## Computed data for crystals of space group R-3m: elastic constant C12 and minimum optical phonon frequency

Listed below are the elastic constant C12 and minimum optical phonon frequency of 15 crystals of space group R-3m. All values were calculated with PBEsol in VASP 6.6.1.

| crystal | C12 (GPa) | min. optical phonon at Γ (cm⁻¹) |
|---|---|---|
| Ti2CO | 145 | 245 |
| LiGaO2 | 98 | 214 |
| Mg2SeS | 39 | 136 |
| Ti2GaC | 72 | 132 |
| NaLaS2 | 30 | 115 |
| YScAl2N4 | 133 | 110 |
| Ni2SeS | 114 | 108 |
| Y2Sc3N5 | 99 | 102 |
| KLaS2 | 26 | 95 |
| AlAgS2 | 36 | 68 |
| RbInSe2 | 30 | 65 |
| K2SrC2O6 | 36 | 63 |
| CsNaH2 | 13 | 61 |
| BaSnTe2 | 17 | 54 |
| K4BeSb2 | 9 | 28 |

The crystals with a higher minimum optical phonon frequency mostly also have a higher elastic constant C12. Mg2SeS runs against this tendency: its minimum optical phonon frequency is higher than that of Ni2SeS (136 cm⁻¹ vs. 108 cm⁻¹), but its elastic constant C12 is lower (39 GPa vs. 114 GPa).

Among these crystals, Ti2CO has the highest minimum optical phonon frequency, at 245 cm⁻¹, and K4BeSb2 the lowest minimum optical phonon frequency, at 28 cm⁻¹. Crystals that contain oxygen (3 in the table) average 174 cm⁻¹ in minimum optical phonon frequency, the others 90 cm⁻¹.